My calculations with PBE in FLEUR gave the products of resistivity and mean free path of the 11 crystals of two elements shown in the table. All structures were taken from an earlier relaxation with PBEsol. Unlike the other columns, the mean atomic mass comes from the formula and not from the calculations.

\begin{tabular}{lrrr}
\hline
crystal & structure & mean atomic mass (u) & resistivity × mean free path (×10⁻¹⁶ Ω m²) \\
\hline
HfOs & CsCl type & 184.36 & 22.3 \\
HfH2 & I4/mmm & 60.17 & 18.7 \\
ZrOs & CsCl type & 140.73 & 16.7 \\
LaMg & CsCl type & 81.61 & 14.3 \\
LaS & rock salt & 85.48 & 11.0 \\
YSe & rock salt & 83.94 & 10.4 \\
CdPd & WC type & 109.41 & 9.8 \\
CuPd & CsCl type & 84.98 & 8.7 \\
MgPd & CsCl type & 65.36 & 8.0 \\
FeRu & WC type & 78.46 & 4.5 \\
RhRu & R-3m & 101.99 & 4.1 \\
\hline
\end{tabular}

Of all the crystals in the table, HfOs has the largest product of resistivity and mean free path (22.3 ×10⁻¹⁶ Ω m²) and RhRu the smallest (4.1 ×10⁻¹⁶ Ω m²). I also checked whether the mean atomic mass depends on the product of resistivity and mean free path, but the values in the table show no clear link.